Here are 10 crystals that contain strontium with their density, volume per atom and maximum zone-centre phonon frequency without LO shift. Every value was computed with GAM, and the runs were done in VASP 6.6.1.

| crystal | density (g/cm³) | volume per atom (Å³) | max. phonon at Γ, no LO shift (cm⁻¹) |
|---|---|---|---|
| SrCa2S3 (P-3m1) | 2.9 | 25.17 | 300.3 |
| SrCa2AsN (P4/mmm) | 3.5 | 24.39 | 306.1 |
| SrB2C2 (I4/mcm) | 3.7 | 11.96 | 1260.3 |
| SrCa2Se3 (P-3m1) | 3.8 | 29.15 | 231.0 |
| SrCa2SbN (P4/mmm) | 3.9 | 25.86 | 290.1 |
| SrCa2Te3 (P-3m1) | 4.2 | 36.16 | 199.4 |
| SrRu2O6 (P-31m) | 5.0 | 14.15 | 616.3 |
| SrRhAs (P6_3/mmc) | 6.1 | 24.24 | 195.5 |
| Sr2Au2AsP (P-6m2) | 7.4 | 25.38 | 150.6 |
| SrIrAs (P6_3/mmc) | 8.1 | 24.20 | 199.2 |

On the whole, the density and the maximum zone-centre phonon frequency without LO shift run against each other: where the density is higher, the maximum zone-centre phonon frequency without LO shift tends to be lower. An exception to this trend shows up with SrRu2O6 and SrCa2Se3. Although SrRu2O6 has the higher density of the two (5.0 g/cm³ against 3.8 g/cm³), its maximum zone-centre phonon frequency without LO shift is higher, at 616.3 cm⁻¹ against 231.0 cm⁻¹.

SrB2C2 does not follow the tendency either. Its density of 3.7 g/cm³ is higher than the 2.9 g/cm³ of SrCa2S3, while its maximum zone-centre phonon frequency without LO shift of 1260.3 cm⁻¹ is higher than that of SrCa2S3, which is 300.3 cm⁻¹. Among these crystals, SrB2C2 has the highest maximum zone-centre phonon frequency without LO shift, at 1260.3 cm⁻¹, while Sr2Au2AsP has the lowest maximum zone-centre phonon frequency without LO shift, at 150.6 cm⁻¹. In the series SrCa2S3 300.3 cm⁻¹, SrCa2Se3 231.0 cm⁻¹, SrCa2Te3 199.4 cm⁻¹, only one element changes, moving down its group, and the maximum zone-centre phonon frequency without LO shift falls at every step.